## Crystals of three elements: Young's modulus and elastic constant C33

The following values are calculated, not measured: Young's modulus and elastic constant C33 for 13 crystals of three elements, obtained with PBE in the unnamed code.

```
crystal    structure  Young's modulus (GPa)  C33 (GPa)
Hg2SnF6        P-31m                     35         47
Ga2CdSe4         I-4                     47         48
NiPtF6           R-3                     70         92
KSbO3            R-3                     81         76
GeSnO3           R32                     85        205
TaWS8           P422                    104        184
GeSn3C2        I-4m2                    114        120
GeSnO4        I4_1/a                    116        159
ScGaO3           R32                    204        274
MgBe3O4         P3m1                    205        395
Sr4Hf3O10     I4/mmm                    207        265
MgTiO3           R-3                    214        255
Nb3CN2         P-6m2                    454        760
```

The elastic constant C33 and the Young's modulus broadly rise together. Crystals with a higher elastic constant C33 mostly also have a higher Young's modulus. This does not hold for GeSnO3 and GeSn3C2. Although the elastic constant C33 of GeSnO3 is higher (205 GPa compared with 120 GPa), its Young's modulus is lower (85 GPa compared with 114 GPa).

ScGaO3 and MgTiO3 do not follow the tendency either. For ScGaO3 the elastic constant C33 is higher (274 GPa, as opposed to 255 GPa for MgTiO3), whereas its Young's modulus is lower, 204 GPa compared with 214 GPa. At the upper end of the Young's modulus values is Nb3CN2 with 454 GPa. At the lower end is Hg2SnF6 with 35 GPa.